Each of the 11 point defects in crystals that contain magnesium in the table has its defect formation energy, maximum shift of a host atom and outward shift of the neighbours listed, as calculated with r2SCAN+D3(BJ) in the unnamed code.

| crystal | crystal structure | defect | defect formation energy (eV) | max. shift of a host atom (Å) | mean outward shift of neighbours (Å) |
|---|---|---|---|---|---|
| MgSnO2 | Pm | O vacancy (site 4 of 6), cell of 23 atoms | 6.50 | 0.0 | 0.014 |
| MgCl2 | CdI2 type | Mg vacancy, +1% biaxial strain in the (0001) plane, cell of 26 atoms | 8.74 | 0.1 | 0.012 |
| CaMgHf2P4 | P4/mmm | Ca-on-Mg antisite, cell of 64 atoms | -1.23 | 0.1 | 0.085 |
| Mg3Sb2 | P-3m1 | Mg vacancy (6-fold site), cell of 44 atoms | 2.23 | 0.1 | 0.060 |
| Mg4Ag3Au | Im-3m | Mg-on-Au antisite, cell of 64 atoms | 1.18 | 0.1 | 0.102 |
| Mg2SiO4 | spinel | Mg vacancy, cell of 55 atoms | 9.22 | 0.1 | 0.082 |
| Mg2Zn3TeSe4 | R3m | Te-on-Se antisite (site 4 of 4), cell of 40 atoms | 1.08 | 0.2 | 0.142 |
| MgZnO2 | P3m1 | O vacancy (next to 1 Mg and 3 Zn), cell of 35 atoms | 4.71 | 0.2 | -0.138 |
| KMgScN2 | P-4m2 | Mg vacancy, cell of 39 atoms | 4.81 | 0.3 | 0.162 |
| Li4MgHg2Ge | R3m | Li vacancy (next to 3 Ge, 4 Hg, 4 Li and 3 Mg), cell of 31 atoms | 1.11 | 0.3 | -0.045 |
| MgZnCd2S4 | P3m1 | S vacancy (next to 3 Cd and 1 Zn), cell of 31 atoms | 3.02 | 0.5 | -0.260 |

The largest outward shift of the neighbours in the table belongs to the Mg vacancy in KMgScN2, at 0.162 Å. At the other end is the S vacancy in MgZnCd2S4, with -0.260 Å. We see no clear relation between the defect formation energy and the outward shift of the neighbours here. A mean outward shift of the neighbours of -0.085 Å holds for the 3 crystals that contain zinc, compared with 0.059 Å for the others. The defects are neutral, and their energies refer to atoms exchanged with the pure elements.